Crystals of space group R3m: volume per atom and elastic constant C12

Using rVV10 in the unnamed code, we obtained the volume per atom and elastic constant C12 of 10 crystals of space group R3m. The table shows them. Mean atomic masses are taken from the formula alone.

| crystal | volume per atom (Å³) | mean atomic mass (u) | C12 (GPa) |
|---|---|---|---|
| BN | 9.1 | 12.41 | 188.61 |
| Ge4SeS3 | 22.7 | 58.21 | 30.25 |
| WO2 | 11.7 | 71.95 | 168.39 |
| WS2 | 18.6 | 82.65 | 54.12 |
| GeTe | 29.4 | 100.11 | 19.42 |
| GeSb2Te2Se2 | 30.0 | 104.18 | 23.56 |
| SnSb2Te2Se2 | 31.4 | 110.77 | 22.01 |
| WSe2 | 21.4 | 113.93 | 38.47 |
| BiSbTeSe2 | 31.0 | 123.26 | 24.68 |
| WTe2 | 26.8 | 146.35 | 26.71 |

Crystals with a higher elastic constant C12 tend to have a smaller volume per atom. An exception is BiSbTeSe2. Its elastic constant C12 of 24.68 GPa is higher than the 19.42 GPa of GeTe. Its volume per atom of 31.0 Å³ is larger than the 29.4 Å³ of GeTe. The 5 crystals that contain tellurium have a mean elastic constant C12 of 23.28 GPa. The others have a mean of 95.97 GPa.